For each of 6 films that contain selenium, the table records the electron affinity and band gap as calculated with LDA in CP2K. The calculations start from structures relaxed beforehand with HSE06.

```
crystal          crystal structure    film  electron affinity (eV)  band gap (eV)
Bi2SeO6(110)                  Ccce   5.3 Å                     3.7          2.963
Mg2CdSeS2(100)              Cmc2_1   6.2 Å                     3.6          2.486
La2SeNF(110)                  C2/m  11.4 Å                     2.8          1.902
Cd3Hg2SeS4(100)              I-4m2   4.2 Å                     4.2          1.488
Zn4CdTeSe4(100)               Imm2   8.2 Å                     4.1          1.443
Ag2SnSeS2(100)              Cmc2_1  18.3 Å                     4.9          0.514
```

There is a general tendency for the electron affinity to be smaller in crystals with a larger band gap. The tendency does not hold for Bi2SeO6(110) and La2SeNF(110). With a band gap of 2.963 eV, Bi2SeO6(110) exceeds La2SeNF(110) (1.902 eV), while its electron affinity of 3.7 eV is larger than the 2.8 eV of La2SeNF(110). No crystal in the table exceeds the band gap of Bi2SeO6(110), which is 2.963 eV, and none falls below that of Ag2SnSeS2(100), which is 0.514 eV.